Below are 13 crystals of two elements with their density and volume per atom. The values were calculated with SCAN, using VASP.

| crystal | density (g/cm³) | volume per atom (Å³) |
|---|---|---|
| CsBr (CsCl type) | 4.442 | 39.8 |
| Si5Sn7 (Pm) | 4.824 | 27.9 |
| PbSe (CsCl type) | 9.047 | 26.3 |
| YAs (rock salt) | 5.533 | 24.6 |
| PrCd3 (Fm-3m) | 8.346 | 23.8 |
| AuSn (NiAs type) | 11.735 | 22.3 |
| SiGe3 (P3m1) | 4.624 | 22.1 |
| Si3Ge (P-4m2) | 3.158 | 20.6 |
| HfOs (CsCl type) | 18.426 | 16.6 |
| SnC (zinc blende) | 6.723 | 16.1 |
| Ti8C5 (R-3m) | 4.592 | 12.3 |
| HfN (NiAs type) | 14.066 | 11.4 |
| SiO2 (rutile) | 4.282 | 7.8 |

I see no clear link between the density and the volume per atom here. Density is the mean atomic mass in u divided by the volume per atom in Å³, multiplied by 1.6605 to give g/cm³.